The table below lists the band gap, mean nearest-neighbour distance and formation energy of 7 crystals that contain oxygen, all calculated with PBE+D3(BJ) in VASP.

```
crystal   structure  band gap (eV)  mean nearest-neighbour distance (Å)  formation energy (eV/atom)
RuCl2O         Immm          0.000                                 2.11                      -0.824
TaWO4         P-6m2          0.000                                 2.07                      -2.077
InCuP2O6         C2          0.531                                 1.67                      -1.498
TlSbO2         P4mm          1.136                                 2.21                      -1.066
GdAlO3         P3m1          2.315                                 1.99                      -2.992
ScAlO3         P3m1          3.575                                 1.88                      -3.187
BeO       rock salt          8.408                                 1.81                      -2.346
```

As a rule, crystals with a higher formation energy have a smaller band gap, though there are exceptions. Not every pair follows this. The band gap of TlSbO2 (1.136 eV) is larger than that of TaWO4 (0.000 eV), even though TlSbO2 has a higher formation energy, -1.066 eV/atom against -2.077 eV/atom.